**Formation energy, volume per atom and density of crystals that contain tin**

The formation energy, volume per atom and density in this table were calculated for 10 crystals that contain tin with MACE-MPA-0. The calculations were run in MACE 0.3.16. The column for mean atomic mass needs no calculation, since it follows from the chemical formula.

```
crystal        structure  formation energy (eV/atom)  volume per atom (Å³)  mean atomic mass (u)  density (g/cm³)
BaTi2SnO6         P4/mmm                      −2.784                12.752                  44.8             5.83
Mg2CdSnS4         P4/mmm                      −0.862                20.762                  51.0             4.08
HfSnO4              Pmmn                      −2.661                11.475                  60.2             8.71
Mn2FeSn             Ama2                       0.080                14.174                  71.1             8.33
MgSnAs2              R3m                      −0.269                28.689                  73.2             4.24
Cu3Ag3Sn2           Pmm2                       0.062                17.059                  94.0             9.15
Hg4SnS5             R-3m                      −0.069                22.310                 108.1             8.05
GeSnSb2Te3Se2         Cm                      −0.178                31.776                 108.4             5.66
GaSn11                Cm                       0.035                27.662                 114.6             6.88
ZnAu2SnTe4         I-42m                      −0.204                32.757                 136.1             6.90
```

Crystals with a higher mean atomic mass mostly also have a larger volume per atom. For Mn2FeSn (mean atomic mass 71.1 u, volume per atom 14.174 Å³) and Mg2CdSnS4 (mean atomic mass 51.0 u, volume per atom 20.762 Å³), the tendency fails: the higher mean atomic mass belongs to Mn2FeSn, yet its volume per atom is smaller. At 32.757 Å³, the volume per atom of ZnAu2SnTe4 is the largest listed here. The smallest value, 11.475 Å³, is that of HfSnO4.